Computed maximum zone-centre phonon frequency without LO shift, lattice parameter a and formation energy for a set of crystals of space group Pmm2

The table below lists the maximum zone-centre phonon frequency without LO shift, lattice parameter a and formation energy of 15 crystals of space group Pmm2, all calculated with SevenNet-l3i5+D3(BJ) in SevenNet.

<table>
<tr><th>crystal</th><th>max. phonon at Γ, no LO shift (cm⁻¹)</th><th>a (Å)</th><th>formation energy (eV/atom)</th></tr>
<tr><td>MgSn3O4</td><td>553.9</td><td>3.8763</td><td>-1.58</td></tr>
<tr><td>TiSnPb2O6</td><td>703.5</td><td>4.0197</td><td>-1.92</td></tr>
<tr><td>Sr2HfTiO6</td><td>767.2</td><td>4.0348</td><td>-3.33</td></tr>
<tr><td>ZrSnPb2O6</td><td>739.9</td><td>4.1636</td><td>-1.98</td></tr>
<tr><td>ZnSn3O4</td><td>489.6</td><td>3.9196</td><td>-1.26</td></tr>
<tr><td>ZnSnO2</td><td>584.7</td><td>5.5354</td><td>-1.18</td></tr>
<tr><td>SrHf2PbO6</td><td>747.2</td><td>4.1226</td><td>-3.04</td></tr>
<tr><td>Mg2HfTiO6</td><td>816.9</td><td>3.8241</td><td>-2.83</td></tr>
<tr><td>NaZr2AlO6</td><td>757.9</td><td>3.5231</td><td>-2.80</td></tr>
<tr><td>MgSn5O6</td><td>556.4</td><td>3.8651</td><td>-1.51</td></tr>
<tr><td>Ba2SrTi3O9</td><td>735.6</td><td>3.9652</td><td>-3.20</td></tr>
<tr><td>HfTiPb2O6</td><td>708.6</td><td>4.0407</td><td>-2.49</td></tr>
<tr><td>ZrTiPb2O6</td><td>700.6</td><td>4.0422</td><td>-2.42</td></tr>
<tr><td>BaSrZr2O6</td><td>743.7</td><td>4.2006</td><td>-3.30</td></tr>
<tr><td>Mg2TiSnO6</td><td>813.5</td><td>3.7264</td><td>-2.28</td></tr>
</table>

Of all the crystals in the table, Mg2HfTiO6 has the highest maximum zone-centre phonon frequency without LO shift, at 816.9 cm⁻¹, and ZnSn3O4 the lowest maximum zone-centre phonon frequency without LO shift, at 489.6 cm⁻¹. As a rule, though not without exceptions, the crystals whose maximum zone-centre phonon frequency without LO shift is higher have a lower formation energy. Look at Mg2TiSnO6 and Ba2SrTi3O9 to see that the rule is not strict: Mg2TiSnO6 has a higher maximum zone-centre phonon frequency without LO shift (813.5 cm⁻¹ against 735.6 cm⁻¹), but a higher formation energy (-2.28 eV/atom against -3.20 eV/atom).